Computed mean nearest-neighbour distance and maximum zone-centre phonon frequency without LO shift for selected crystals that contain iron

The values in the table were not taken from experiment but calculated with MACE-MPA-0 in MACE 0.3.16: they gave the mean nearest-neighbour distance and maximum zone-centre phonon frequency without LO shift of 9 crystals that contain iron. The mean atomic mass needed no calculation of the kind described above, since it followed from the formula alone.

| crystal | mean nearest-neighbour distance (Å) | mean atomic mass (u) | max. phonon at Γ, no LO shift (cm⁻¹) |
|---|---|---|---|
| Ca2TaFeO6 (P4/mmm) | 2.0996 | 41 | 723 |
| ScFe5 (P6/mmm) | 2.4947 | 54 | 264 |
| FeCo2Ni (Cmmm) | 2.4977 | 58 | 248 |
| ScTaFe (Fmmm) | 2.6221 | 94 | 226 |
| FePtB (Fmmm) | 2.2670 | 87 | 515 |
| Mn2Fe5 (R-3m) | 2.4560 | 56 | 196 |
| MnFe (WC type) | 2.4471 | 55 | 182 |
| TiFeBi2O6 (Amm2) | 1.9524 | 62 | 701 |
| FeAg3 (Fm-3m) | 2.7973 | 95 | 160 |

Reading down the column, we found the highest maximum zone-centre phonon frequency without LO shift for Ca2TaFeO6 (723 cm⁻¹) and the lowest maximum zone-centre phonon frequency without LO shift for FeAg3 (160 cm⁻¹). As a rule, though not without exceptions, the crystals with the larger mean nearest-neighbour distance were those with the lower maximum zone-centre phonon frequency without LO shift. One exception was FeCo2Ni. Its mean nearest-neighbour distance of 2.4977 Å was larger than the 2.4471 Å of MnFe, but its maximum zone-centre phonon frequency without LO shift of 248 cm⁻¹ was higher than the 182 cm⁻¹ of MnFe.